The defect formation energy and density of states near the Fermi level of 12 point defects in crystals that contain silicon fill the table below. None of these numbers is measured. GPAW computes them all with r2SCAN.

| crystal | crystal structure | defect | defect formation energy (eV) | DOS within 0.4 eV of the Fermi level (states/eV per atom) |
|---|---|---|---|---|
| Si4GeC3 | Pmm2 | Cu interstitial, cell of 33 atoms | 3.06 | 0.08 |
| Si5Ge2SnC4 | Cm | Si interstitial, cell of 25 atoms | 3.77 | 0.11 |
| WMoSi3Ge | P4mm | Mo-on-W antisite, cell of 24 atoms | −0.50 | 0.12 |
| Si2GeC | P3m1 | Si-on-Ge antisite (site 2 of 2), cell of 32 atoms | −0.31 | 0.12 |
| TaW2MoSi8 | P2/m | B interstitial, cell of 25 atoms | 1.50 | 0.16 |
| CoNi3Si8 | Pmmm | Ni interstitial, cell of 25 atoms | 1.06 | 0.18 |
| SiGe2Sn | Pm | Sn vacancy (site 1 of 3), cell of 23 atoms | 2.52 | 0.20 |
| NbW2Si5Ge | Cm | Ge-on-W antisite (next to 2 Ge and 8 Si), cell of 27 atoms | 4.78 | 0.23 |
| NbSi2C3 | P3m1 | Nb interstitial, cell of 25 atoms | 4.83 | 0.24 |
| Pt4SiGe | Cmmm | Si-on-Ge antisite, cell of 24 atoms | −0.96 | 0.25 |
| Ti3V2Si3 | P6_3/mcm | Ti-on-V antisite, cell of 32 atoms | 0.00 | 0.61 |
| Hf3Si2 | P4/mbm | Hf vacancy (6-fold site), cell of 29 atoms | 4.07 | 0.61 |

The Nb interstitial in NbSi2C3 has the highest defect formation energy in the table, 4.83 eV, while the Si-on-Ge antisite in Pt4SiGe has the lowest, −0.96 eV. Knowing the defect formation energy of a crystal here tells us little about its density of states near the Fermi level. The defect energies apply to neutral defects and count atoms as exchanged with the pure elements.